## Lattice parameter c, density and band gap of crystals of space group P4mm that contain tellurium

I ran r2SCAN calculations in GPAW for 7 crystals of space group P4mm that contain tellurium, and the table gives the resulting lattice parameter c, density and band gap. The calculations did not establish that every crystal here can be made. Several are known only on paper.

| crystal | c (Å) | density (g/cm³) | band gap (eV) |
|---|---|---|---|
| SrHfSb2Te2 | 9.4166 | 7.388 | 0.0 |
| Li2Cu2TeSe | 6.4987 | 5.444 | 1.2 |
| Rb2Cu2TeSe | 7.9197 | 5.140 | 0.8 |
| Na2Cu2TeSe | 6.9796 | 5.071 | 0.7 |
| NaGaTeSe | 8.2473 | 5.055 | 0.0 |
| K2Ag2TeSe | 7.8067 | 4.920 | 1.1 |
| K2Cu2TeSe | 7.5787 | 4.566 | 0.9 |

The smallest lattice parameter c belonged to Li2Cu2TeSe (6.4987 Å) and the largest lattice parameter c to SrHfSb2Te2 (9.4166 Å). Crystals with a larger band gap mostly had a smaller lattice parameter c.

K2Ag2TeSe and Na2Cu2TeSe did not fit this. The band gap of K2Ag2TeSe was larger (1.1 eV against 0.7 eV), but its lattice parameter c was larger, 7.8067 Å against 6.9796 Å. With only one element replaced by the next one down its group, the lattice parameter c went up each time (Li2Cu2TeSe 6.4987 Å, Na2Cu2TeSe 6.9796 Å, K2Cu2TeSe 7.5787 Å, Rb2Cu2TeSe 7.9197 Å).